## Surface energy and mean nearest-neighbour distance across films that contain selenium

This table holds surface energy and mean nearest-neighbour distance for 7 films that contain selenium, all calculated in UPET 0.3.1 at the PET-MAD-S 1.6 level.

| crystal | crystal structure | film | surface energy (J/m²) | mean nearest-neighbour distance (Å) |
|---|---|---|---|---|
| Zn5SeS4(100) | Imm2 | 3.8 Å | 0.4 | 2.26 |
| Zn5Se4S(100) | I-4m2 | 4.0 Å | 0.4 | 2.34 |
| Zn2HgTe2Se(100) | Imm2 | 6.4 Å | 0.3 | 2.56 |
| Sn2Pb3SeS4(11-20) | R3m | 4.2 Å | 0.2 | 2.66 |
| TlAgSe(010) | Pnma | 6.9 Å | 0.3 | 2.71 |
| Sn2PbSe3(11-20) | P-3m1 | 4.2 Å | 0.2 | 2.76 |
| PbSe(001) | rock salt | 18.3 Å | 0.2 | 2.87 |

As a rule, the surface energy is lower in crystals whose mean nearest-neighbour distance is larger. Compare TlAgSe(010) and Sn2Pb3SeS4(11-20): mean nearest-neighbour distance is 2.71 Å and 2.66 Å, surface energy is 0.3 J/m² and 0.2 J/m². So TlAgSe(010) has the larger mean nearest-neighbour distance but the higher surface energy. PbSe(001) has the largest mean nearest-neighbour distance, 2.87 Å. Zn5SeS4(100) has the smallest, 2.26 Å.